None of the values below were measured. The elastic constant C11, elastic constant C12 and melting point of these 10 crystals of two elements were calculated with r2SCAN in VASP. Melting points come from a machine-learned potential, with a correction to r2SCAN.

```
crystal     structure  C11 (GPa)  C12 (GPa)  melting point (K)
K2Se     antifluorite       30.6      11.28              977.2
KF          rock salt       79.8      14.50             1045.5
Ca2Si    antifluorite       88.4      14.57             1461.3
LaAl2     cubic Laves      147.3      31.30             1626.9
MgSe        rock salt      126.0      37.66             1747.9
SrPd2     cubic Laves      126.0      73.91             1516.2
HfAl3      Cu3Au type      197.0      74.25             1729.2
HfAl3          I4/mmm      206.7      94.42             1780.2
MgO          P4_2/mnm      135.8     103.59             2319.9
CaPt2     cubic Laves      214.8     115.13             2146.7
```

As a rule, melting point and elastic constant C12 rise together in this table. Not every pair fits. With a melting point of 1626.9 K, LaAl2 is ahead of SrPd2 at 1516.2 K, but its elastic constant C12 of 31.30 GPa is lower than the 73.91 GPa of SrPd2. MgO tops the list for melting point with 2319.9 K, while K2Se comes last with 977.2 K.